### Survey of formation energy, volume per atom, density and band gap across crystals of space group I-4

Below are 9 crystals of space group I-4. For each, the formation energy, volume per atom, density and band gap were calculated with PBE, using CP2K.

| crystal | formation energy (eV/atom) | volume per atom (Å³) | density (g/cm³) | band gap (eV) |
|---|---|---|---|---|
| Li2AlInTe4 | -0.76 | 32.089 | 4.3 | 1.72 |
| TiSnSe4 | -0.56 | 32.065 | 4.2 | 0.53 |
| MgZnCd2Se4 | -0.79 | 27.699 | 4.7 | 1.02 |
| Li2AlInSe4 | -1.00 | 25.468 | 3.8 | 2.05 |
| Li2AlInS4 | -1.14 | 21.796 | 2.7 | 2.79 |
| CsLiWO4 | -2.34 | 21.773 | 4.2 | 4.71 |
| SrMgMoPbO6 | -2.20 | 13.026 | 6.5 | 2.09 |
| Hf5GeN8 | -1.27 | 12.994 | 9.8 | 1.80 |
| Zr2HfTiO8 | -3.36 | 11.253 | 6.6 | 3.32 |

The formation energy and the volume per atom tend to rise together. Where the formation energy is higher, the volume per atom is mostly larger too. Hf5GeN8 is an exception. Its formation energy is higher than that of CsLiWO4 (-1.27 eV/atom against -2.34 eV/atom). Yet its volume per atom, 12.994 Å³, is smaller than that of CsLiWO4, 21.773 Å³. At the top of the range lies Li2AlInTe4, with a volume per atom of 32.089 Å³. At the bottom lies Zr2HfTiO8, with 11.253 Å³.